The table lists outward shift of the neighbours and maximum shift of a host atom for 12 point defects in crystals that contain niobium, calculated with PBEsol in the unnamed code.

| crystal | crystal structure | defect | mean outward shift of neighbours (Å) | max. shift of a host atom (Å) |
|---|---|---|---|---|
| LaYNb2O8 | C2 | Nb vacancy (site 2 of 2), cell of 23 atoms | -0.52 | 1.86 |
| MgTaNbO6 | P-42_1m | Ta-on-Mg antisite, cell of 36 atoms | -0.09 | 0.19 |
| TaNbP2 | Pc | Ta vacancy, cell of 31 atoms | -0.04 | 0.08 |
| NbPt8 | I4/mmm | Pt vacancy (next to 1 Nb and 11 Pt), cell of 26 atoms | -0.04 | 0.07 |
| TaNbVN3 | P-6 | V-on-Ta antisite, cell of 36 atoms | -0.04 | 0.05 |
| NbNi3 | Pmmn | Ni vacancy (site 2 of 2), cell of 31 atoms | -0.02 | 0.09 |
| Ti2NbWO8 | Cm | W-on-Ti antisite (site 1 of 2), cell of 36 atoms | -0.02 | 0.15 |
| Hf3Nb5N8 | Pmm2 | N vacancy (site 1 of 4), cell of 31 atoms | 0.01 | 0.03 |
| NbAlCo2 | Heusler | Nb-on-Co antisite, cell of 32 atoms | 0.06 | 0.07 |
| Nb6BC3 | Amm2 | Nb vacancy (site 4 of 4), cell of 29 atoms | 0.09 | 0.57 |
| Ta5NbN6 | Cm | Ta vacancy (site 4 of 4), cell of 23 atoms | 0.11 | 0.16 |
| Nb2Al3Ni | P6_3/mmc | Al-on-Ni antisite, cell of 36 atoms | 0.12 | 0.13 |

Here maximum shift of a host atom says little about outward shift of the neighbours. Averaged over the 3 crystals that contain oxygen, the outward shift of the neighbours is -0.21 Å. Over the remaining crystals it is 0.03 Å.